Computed bulk modulus and band gap of crystals of space group Pmn2_1

We consider 13 crystals of space group Pmn2_1. Their bulk modulus and band gap were computed in the unnamed code at the PBEsol level and are listed below.

```
crystal    bulk modulus (GPa)  band gap (eV)
HfPtSi2                179.65           0.00
CoCuGe2                141.41           0.00
CuSnSb                  74.87           0.00
IrGeP                  186.38           0.00
PtSnSb                 104.10           0.00
AuSnSb                  79.37           0.00
Al2SbAs                 61.61           0.76
HgSO4                   64.19           1.47
HfGeO4                 223.99           2.07
HfSnO4                 205.88           2.30
CsRbPb2I6               13.43           2.35
HfSiO4                 244.10           2.88
PbSO4                   46.26           4.05
```

Knowing the bulk modulus of a crystal in this table does not tell us much about its band gap. Going down the group in the series HfSiO4 244.10 GPa, HfGeO4 223.99 GPa, HfSnO4 205.88 GPa, the bulk modulus falls steadily.